# Calculated distance to the site's neighbours, maximum gap near the Fermi level and substitution energy for sulfur-doped crystals

The distance to the site's neighbours, maximum gap near the Fermi level and substitution energy shown here for 12 sulfur-doped crystals come from r2SCAN+rVV10 calculations run in the unnamed plane-wave code.

| crystal | crystal structure | defect | mean distance to neighbours (Å) | max. gap near the Fermi level (eV) | substitution energy (eV) |
|---|---|---|---|---|---|
| GeSe | Pnma | S-doped, cell of 32 atoms | 2.437 | 1.03 | −0.2 |
| ScVO4 | I4_1/amd | S-doped, cell of 36 atoms | 2.040 | 2.24 | 4.1 |
| CdTe | wurtzite | S-doped, cell of 36 atoms | 2.581 | 1.16 | −0.5 |
| CuBSe2 | I-42d | S-doped, cell of 32 atoms | 1.954 | 1.65 | −0.6 |
| YCuO2 | R-3m | S-doped, cell of 52 atoms | 2.011 | 2.86 | 2.8 |
| GeBi2Te4 | R-3m | S-doped, cell of 28 atoms | 2.757 | 0.85 | −0.2 |
| CdGeP2 | I-42d | S-doped, cell of 32 atoms | 2.529 | 0.91 | 0.2 |
| InSe | R3m | S-doped, cell of 28 atoms | 2.537 | 0.83 | −0.2 |
| GeSe2 | I-42d | S-doped, cell of 48 atoms | 2.242 | 1.81 | −0.2 |
| InCuO2 | R-3m | S-doped, cell of 28 atoms | 2.012 | 0.75 | 2.4 |
| Y3BiO3 | C2/m | S-doped, cell of 28 atoms | 2.679 | 0.46 | 2.7 |
| SrHBr | P4/nmm | S-doped, cell of 48 atoms | 3.094 | 3.20 | 2.5 |

There is no clear link between distance to the site's neighbours and maximum gap near the Fermi level among these crystals. The largest maximum gap near the Fermi level in the table belongs to S-doped SrHBr (3.20 eV), the smallest to S-doped Y3BiO3 (0.46 eV). All defects are taken as neutral, with energies referred to atoms exchanged with the pure elements.